### Minimum direct gaps of crystals that contain silicon

I calculated the minimum direct gaps of 8 crystals that contain silicon with HSEsol in VASP 6.6.1, and the results are in the table below. The crystal structures were relaxed beforehand with a different method, PBE. The mean atomic mass is given by the formula alone, so it is not a calculated result.

```
crystal       structure  mean atomic mass (u)  minimum direct gap (eV)
SiGe2Sn           P-4m2                  73.0                    0.365
MoSi2            P6_222                  50.7                    1.090
ZnSiP2            I-42d                  38.9                    1.965
Mg4HfSi2SnN8         P1                  35.2                    3.933
SnSiO4               P2                  35.1                    4.360
SiGeO4           P2_1/c                  27.5                    4.642
TiSiC2               Pm                  25.0                    2.008
TiSi2O6            C222                  22.2                    5.876
```

The smallest minimum direct gap belongs to SiGe2Sn, at 0.365 eV. The largest belongs to TiSi2O6, at 5.876 eV. There is a general tendency for the mean atomic mass to fall as the minimum direct gap rises, though not in every case. SnSiO4 and TiSiC2 go against this. The minimum direct gap of SnSiO4 is larger (4.360 eV against 2.008 eV), but its mean atomic mass is higher than that of TiSiC2 (35.1 u against 25.0 u). Taking the 3 crystals that contain oxygen on their own, their minimum direct gap averages 4.959 eV, against 1.872 eV for the rest.